Calculations with RPBE in Quantum ESPRESSO gave the minimum direct gaps shown here for 16 crystals of three elements. All structures had been relaxed with r2SCAN before these calculations. Mean atomic mass: obtained from the formula, not computed.

<table>
<tr><th>crystal</th><th>structure</th><th>minimum direct gap (eV)</th><th>mean atomic mass (u)</th></tr>
<tr><td>Hf3TiO8</td><td>I-42m</td><td>3.60</td><td>59</td></tr>
<tr><td>Hf3SiO8</td><td>Immm</td><td>2.97</td><td>58</td></tr>
<tr><td>SiGe2Sn</td><td>I-42d</td><td>0.41</td><td>73</td></tr>
<tr><td>Y2Si2O7</td><td>Fd-3m</td><td>5.21</td><td>31</td></tr>
<tr><td>YTaO4</td><td>P2/c</td><td>4.56</td><td>56</td></tr>
<tr><td>Li6BiSb</td><td>R-3m</td><td>1.20</td><td>47</td></tr>
<tr><td>TiGeO4</td><td>P-42_1m</td><td>1.60</td><td>31</td></tr>
<tr><td>Y2Ti2O7</td><td>Fd-3m</td><td>2.90</td><td>35</td></tr>
<tr><td>LaTaO4</td><td>P2/c</td><td>4.29</td><td>64</td></tr>
<tr><td>AgNbO3</td><td>R3c</td><td>2.21</td><td>50</td></tr>
<tr><td>MnSiN2</td><td>Pna2_1</td><td>1.75</td><td>28</td></tr>
<tr><td>Zr3SiO8</td><td>Immm</td><td>2.63</td><td>36</td></tr>
<tr><td>Cd2SeS</td><td>Pmn2_1</td><td>0.87</td><td>84</td></tr>
<tr><td>SiSn3O8</td><td>Immm</td><td>1.58</td><td>43</td></tr>
<tr><td>AgNbO3</td><td>cubic perovskite</td><td>1.68</td><td>50</td></tr>
<tr><td>Y3CF5</td><td>P-62m</td><td>1.40</td><td>42</td></tr>
</table>

Across the table, the minimum direct gap ranges from 0.41 eV for SiGe2Sn to 5.21 eV for Y2Si2O7. A relation between mean atomic mass and minimum direct gap cannot be made out from these values. For the 11 entries that contain oxygen, the mean minimum direct gap is 3.02 eV, compared with 1.13 eV for all other entries.